## Debye temperature, shear modulus, mean nearest-neighbour distance and longitudinal speed of sound of crystals that contain tin, a worked exercise

Consider the following 7 crystals that contain tin. Their Debye temperature, shear modulus, mean nearest-neighbour distance and longitudinal speed of sound were calculated using the unnamed code at the PBEsol level, and the results are given in the table.

```
crystal             structure  elastic Debye temperature (K)  shear modulus (GPa)  mean nearest-neighbour distance (Å)  longitudinal speed of sound (km/s)
Nb8Sn                  I4/mmm                            270                39.04                                 2.81                               5.030
CuAuPd4Sn2               Pmmm                            232                36.29                                 2.77                               4.166
RhSn2                fluorite                            237                34.19                                 2.74                               4.229
ZnCuAgSnS4                I-4                            272                24.07                                 2.32                               4.666
BaSnO3       cubic perovskite                            501                96.70                                 2.23                               6.235
Si3Sn3N8                   Cc                            515                66.02                                 1.81                               7.006
Si6GeSn5N16                P1                            552                73.70                                 1.80                               7.150
```

No crystal in the table exceeds the mean nearest-neighbour distance of Nb8Sn, which is 2.81 Å, and none falls below that of Si6GeSn5N16, which is 1.80 Å. As a general tendency, where the Debye temperature is higher, the mean nearest-neighbour distance is smaller. Compare Nb8Sn with CuAuPd4Sn2. The Debye temperature of Nb8Sn is higher (270 K against 232 K), while its mean nearest-neighbour distance is larger (2.81 Å against 2.77 Å).